This section reports calculated band gap and effective electron mass for 14 crystals that contain tantalum. All values were obtained with PBE as implemented in Quantum ESPRESSO 7.5. The atomic positions and cell parameters were fixed at the result of a preceding relaxation with PBEsol.

| crystal | band gap (eV) | electron mass (mₑ) |
|---|---|---|
| LuTa2AlO8 (P2) | 3.8 | 2.42 |
| LaYTaNbO8 (P2) | 3.6 | 2.25 |
| ScTaO4 (Cmc2_1) | 3.5 | 2.06 |
| Lu2TaNbSi4O16 (P-4m2) | 2.9 | 1.95 |
| LaLuTa2O8 (P2) | 4.0 | 1.84 |
| Li2TaNbO6 (C2) | 3.8 | 1.75 |
| LiTaNbAgO6 (R3) | 2.1 | 1.54 |
| Sc3TaO7 (C222_1) | 3.5 | 1.52 |
| Y3TaO7 (C222_1) | 3.6 | 1.14 |
| TaAl3O7 (C222_1) | 3.0 | 0.78 |
| Li2TaNbO6 (R-3) | 2.9 | 0.63 |
| LaTa2AgO7 (I-4m2) | 1.3 | 0.52 |
| TaAgO3 (R-3c) | 1.9 | 0.47 |
| K2TaNbO6 (Amm2) | 2.1 | 0.47 |

For the 3 crystals that contain lutetium, the effective electron mass averages 2.07 mₑ. The corresponding figure for the other crystals is 1.19 mₑ. Crystals with a larger band gap tend to have a larger effective electron mass as well, although the relation is not strict. The tendency does not hold for Y3TaO7 and Lu2TaNbSi4O16: with 3.6 eV the band gap of Y3TaO7 is larger than the 2.9 eV of Lu2TaNbSi4O16, while the effective electron mass of Y3TaO7, 1.14 mₑ, is smaller than that of Lu2TaNbSi4O16, 1.95 mₑ.